Computed density of states near the Fermi level and work function of films that contain nickel

Calculations with optB86b-vdW in VASP supplied the density of states near the Fermi level and work function of the 10 films that contain nickel shown in the table. The calculations start from structures that had already been relaxed with PBEsol.

| crystal | crystal structure | film | DOS within 0.2 eV of the Fermi level (states/eV per atom) | work function (eV) |
|---|---|---|---|---|
| TiVNiGe(100) | Pmn2_1 | 4.2 Å | 1.197 | 4.723 |
| NiGe(110) | Pnma | 4.3 Å | 0.713 | 4.920 |
| NbNi3(100) | Pmmn | 8.4 Å | 0.713 | 4.939 |
| NiPtGe2(100) | Pmn2_1 | 5.4 Å | 0.540 | 4.738 |
| Al3NiCu2(10-10) | P-3m1 | 3.6 Å | 0.497 | 4.261 |
| NiSi2P3(100) | Imm2 | 10.5 Å | 0.447 | 5.413 |
| InNiPdSb(100) | – | 7 Å, In at the surface | 0.441 | 4.614 |
| Ni2SiGe(010) | Pmc2_1 | 16.9 Å | 0.434 | 4.540 |
| NiPdGe2(010) | Pmn2_1 | 16.7 Å | 0.416 | 4.762 |
| NiPdSi2(010) | Pmn2_1 | 21.5 Å | 0.347 | 4.932 |

Knowing the work function of one of these crystals gives little indication of its density of states near the Fermi level. The density of states near the Fermi level is highest for TiVNiGe(100), with 1.197 states/eV per atom, and lowest for NiPdSi2(010), with 0.347 states/eV per atom.